This table collects calculated shear modulus and mean nearest-neighbour distance for 15 elemental crystals, obtained with WC in SIESTA 5.4.2.

| crystal | structure | shear modulus (GPa) | mean nearest-neighbour distance (Å) |
|---|---|---|---|
| Pd | P6_3/mmc | 43.92 | 2.74 |
| Sn | Pm-3m | 14.19 | 3.05 |
| Mo | bcc | 126.70 | 2.72 |
| C | diamond | 511.48 | 1.55 |
| Fe | hcp | 201.21 | 2.39 |
| C | P6_3/mmc | 512.55 | 1.55 |
| As | Pm-3m | 41.41 | 2.73 |
| Pb | fcc | 8.97 | 3.52 |
| Ag | P6_3/mmc | 31.26 | 2.87 |
| Sr | bcc | 9.39 | 3.99 |
| W | bcc | 158.43 | 2.74 |
| Fe | fcc | 185.26 | 2.42 |
| Se | P3_221 | 23.31 | 2.51 |
| Co | fcc | 109.88 | 2.46 |
| Ge | Pm-3m | 22.80 | 2.70 |

In general, the shear modulus is lower where the mean nearest-neighbour distance is larger. An exception appears when W is compared with Se. With a mean nearest-neighbour distance of 2.74 Å against 2.51 Å, W has the larger mean nearest-neighbour distance, while its shear modulus (158.43 GPa) is higher than that of Se (23.31 GPa). The shear modulus ranges from 8.97 GPa for Pb to 512.55 GPa for C (P6_3/mmc).